Density of states near the Fermi level and volume per atom in crystals that contain germanium

The table lists the density of states near the Fermi level and volume per atom of 17 crystals that contain germanium, calculated with PBE in VASP 6.6.1.

```
crystal             DOS within 0.2 eV of the Fermi level (states/eV per atom)  volume per atom (Å³)
TiGe (rock salt)                                                        0.320                17.523
TiGe2 (Fddd)                                                            0.372                16.156
Ti2TaNi3Ge3 (Amm2)                                                      0.562                14.160
TiWGeC (R3m)                                                            0.634                13.660
TiSiGe (C2/c)                                                           0.370                15.157
CaGe2 (Cmmm)                                                            0.419                23.774
Cu2GeSe3 (Imm2)                                                         0.171                22.410
Si5Ge2C3 (Imm2)                                                         0.151                13.652
NiPt2Ge (Pmn2_1)                                                        0.746                15.284
Ge4SnC3 (P3m1)                                                          0.225                16.174
BaNaZn2Ge2 (P-6m2)                                                      0.464                24.192
Co2NiSiGe (P-6m2)                                                       0.890                12.393
Ge3C (R3m)                                                              0.145                17.820
Zr4AlGeC2 (P-6m2)                                                       0.373                17.038
HgGeBiSb (R3m)                                                          0.455                35.299
InGeSbS4 (I-4m2)                                                        0.135                22.855
PtGeSb2TeSe4 (Cm)                                                       0.446                26.498
```

Among the entries, the highest density of states near the Fermi level belongs to Co2NiSiGe, at 0.890 states/eV per atom, and the lowest to InGeSbS4, at 0.135 states/eV per atom. Sorting the crystals by density of states near the Fermi level does not produce any clear ordering in volume per atom.